## Values of density of states near the Fermi level, density and mean nearest-neighbour distance in crystals of space group Pm

The table lists the density of states near the Fermi level, density and mean nearest-neighbour distance of 10 crystals of space group Pm, calculated with LDA in the unnamed code.

| crystal | DOS within 0.2 eV of the Fermi level (states/eV per atom) | density (g/cm³) | mean nearest-neighbour distance (Å) |
|---|---|---|---|
| SiGe4Sn2Pb | 0.095 | 5.97 | 2.52 |
| FeCoPt2B4 | 0.232 | 12.54 | 1.94 |
| PdPtSiGe | 0.246 | 11.09 | 2.44 |
| FeCoPd2B4 | 0.300 | 8.88 | 1.96 |
| Ni4AgAuSn4 | 0.357 | 10.44 | 2.54 |
| SrCuSO | 0.365 | 4.95 | 2.10 |
| FeCoNi2B4 | 0.393 | 7.63 | 1.93 |
| Ti3IrSi4 | 0.551 | 6.74 | 2.45 |
| Mn2FeCoB4 | 0.602 | 7.29 | 1.94 |
| Zr3Hf3C2N2 | 0.607 | 10.17 | 2.23 |

In the table, SrCuSO has the lowest density, 4.95 g/cm³, and FeCoPt2B4 the highest, 12.54 g/cm³. There is no clear relation between density of states near the Fermi level and density in this table. In the series FeCoNi2B4 7.63 g/cm³, FeCoPd2B4 8.88 g/cm³, FeCoPt2B4 12.54 g/cm³, one element moves down its group, and the density rises at each step. Slightly too small volumes, and hence slightly too high densities, are usual for LDA. These calculations do not show whether all of these crystals can be made. Some exist only on paper.